The table lists the work function, surface energy and density of states near the Fermi level of 9 films that contain nickel, calculated with PBEsol in GPAW 26.7.0.

\begin{tabular}{lrrrrr}
\hline
crystal & crystal structure & film & work function (eV) & surface energy (J/m²) & DOS within 0.2 eV of the Fermi level (states/eV per atom) \\
\hline
CoNi(11-20) & WC type & 6.1 Å & 4.583 & 2.92 & 1.376 \\
TiNiSiGe(100) & Pmn2\_1 & 5.7 Å & 4.478 & 1.45 & 0.743 \\
VNi3(100) & I4/mmm & 5.2 Å & 4.754 & 3.08 & 1.423 \\
HfNiSi4(11-20) & R-3m & 7.3 Å & 4.569 & 1.61 & 0.439 \\
Zr2Ni(101) & I4/mcm & 10.0 Å & 3.630 & 1.98 & 1.148 \\
VNi2(001) & Immm & 7.5 Å & 5.016 & 3.08 & 1.421 \\
Al2CoNi(100) & P2\_1 & 9.1 Å & 4.624 & 2.04 & 0.610 \\
NiCuAgSn(100) & Pmn2\_1 & 8.7 Å & 4.638 & 1.15 & 0.473 \\
Al2Ni(11-20) & CdI2 type & 5.6 Å & 4.409 & 1.61 & 0.618 \\
\hline
\end{tabular}

The surface energy and the density of states near the Fermi level tend to increase together across the table. Although Al2CoNi(100) has a higher surface energy than TiNiSiGe(100) (2.04 J/m² and 1.45 J/m²), its density of states near the Fermi level of 0.610 states/eV per atom is lower than the 0.743 states/eV per atom of TiNiSiGe(100).